### A table of crystals of the Cu3Au type that contain germanium with Fermi velocity and lattice parameter a

The Fermi velocity and lattice parameter a below are computed values. We got them with PBE in VASP, for 6 crystals of the Cu3Au type that contain germanium. Don't count the mean atomic mass as a result. It comes from the formula alone.

```
crystal  mean Fermi velocity (×10⁵ m/s)  mean atomic mass (u)  a (Å)
Ag3Ge                              10.0                    99  4.152
Pd3Ge                               2.5                    98  3.931
Rh3Ge                               2.4                    95  3.845
Cu3Ge                               9.7                    66  3.726
Mn3Ge                               1.9                    59  3.647
Ni3Ge                               1.6                    62  3.579
```

The lattice parameter a runs from 3.579 Å for Ni3Ge up to 4.152 Å for Ag3Ge. Now compare the lattice parameter a with the mean atomic mass. A larger lattice parameter a mostly comes with a higher mean atomic mass. The trend isn't perfect. Compare Mn3Ge with Ni3Ge. Lattice parameter a: 3.647 Å and 3.579 Å. Mean atomic mass: 59 u and 62 u. So Mn3Ge has the larger lattice parameter a, but its mean atomic mass is lower.